The table gives the mean nearest-neighbour distance, minimum direct gap and density of 14 crystals of three elements, all of which I computed at the revPBE+D3(BJ) level using CP2K.

| crystal | structure | mean nearest-neighbour distance (Å) | minimum direct gap (eV) | density (g/cm³) |
|---|---|---|---|---|
| SbSeS | C2/m | 2.480 | 0.769 | 5.481 |
| AlGa2As3 | Imm2 | 2.438 | 1.088 | 4.815 |
| GaAl3As4 | P-43m | 2.435 | 1.425 | 4.193 |
| Al2AsP | P3m1 | 2.369 | 2.091 | 3.165 |
| Na3SbS3 | R3c | 2.629 | 2.696 | 3.150 |
| SnPbAs2 | R3m | 2.660 | 0.422 | 5.927 |
| NaBiSe2 | R-3m | 2.945 | 1.265 | 6.294 |
| Cd2TeSe | R3m | 2.685 | 0.324 | 5.741 |
| Al2SeS | P-6m2 | 2.368 | 2.304 | 3.134 |
| B3SbAs2 | Imm2 | 2.079 | 1.434 | 5.745 |
| B3SbP2 | Imm2 | 1.974 | 0.841 | 4.610 |
| ZnCdTe2 | R3m | 2.676 | 0.838 | 5.814 |
| Cd2SeS | P-4m2 | 2.565 | 0.889 | 5.239 |
| Sb2Te2S | R3m | 2.895 | 0.253 | 6.355 |

At the upper end of the minimum direct gap values lies Na3SbS3 with 2.696 eV. At the lower end lies Sb2Te2S with 0.253 eV. As a rule, though not without exceptions, the crystals with a larger minimum direct gap are those whose density is lower. An exception is found for NaBiSe2 and SbSeS: the minimum direct gap of NaBiSe2 is larger (1.265 eV against 0.769 eV), yet its density is higher (6.294 g/cm³ against 5.481 g/cm³). I find another exception in B3SbAs2 and B3SbP2. With 1.434 eV against 0.841 eV, B3SbAs2 has the larger minimum direct gap, but its density is higher than that of B3SbP2, at 5.745 g/cm³ compared with 4.610 g/cm³.